Listed are 13 crystals of space group R3m that contain selenium and their band gaps. The calculations used PBE and were carried out in CP2K 2026.2. Before these calculations, the structures had been relaxed with PBEsol. The mean atomic mass is given for reference. It is derived from the formula, not computed.

```json
[
  {"crystal": "Zn2Cd6Se5S3", "band gap (eV)": 0.000, "mean atomic mass (u)": 81.0},
  {"crystal": "Zn5Te3Se2", "band gap (eV)": 0.612, "mean atomic mass (u)": 86.8},
  {"crystal": "Zn4CdTe2Se3", "band gap (eV)": 0.000, "mean atomic mass (u)": 86.6},
  {"crystal": "CdNiTeSe", "band gap (eV)": 0.000, "mean atomic mass (u)": 94.4},
  {"crystal": "Cd5Te2Se2S", "band gap (eV)": 0.000, "mean atomic mass (u)": 100.7},
  {"crystal": "Ge4SnTe4Se", "band gap (eV)": 0.470, "mean atomic mass (u)": 99.9},
  {"crystal": "Mg2Zn3SeS4", "band gap (eV)": 1.816, "mean atomic mass (u)": 45.2},
  {"crystal": "Mg5SeS4", "band gap (eV)": 2.611, "mean atomic mass (u)": 32.9},
  {"crystal": "GaIn6Te6Se", "band gap (eV)": 0.000, "mean atomic mass (u)": 114.5},
  {"crystal": "GePb4Te4Se", "band gap (eV)": 0.316, "mean atomic mass (u)": 149.1},
  {"crystal": "Sn4SeS7", "band gap (eV)": 0.920, "mean atomic mass (u)": 64.9},
  {"crystal": "MgZn4Te2Se3", "band gap (eV)": 0.600, "mean atomic mass (u)": 77.8},
  {"crystal": "Cd3Hg4Se3S4", "band gap (eV)": 0.000, "mean atomic mass (u)": 107.5}
]
```

Splitting the table helps here. The 3 crystals that contain magnesium have a mean band gap of 1.676 eV, the others one of 0.232 eV. Where the band gap is larger, the mean atomic mass is mostly lower. Compare Ge4SnTe4Se with Zn2Cd6Se5S3. With 0.470 eV against 0.000 eV, Ge4SnTe4Se has the larger band gap. Its mean atomic mass, however, is higher, at 99.9 u against 81.0 u.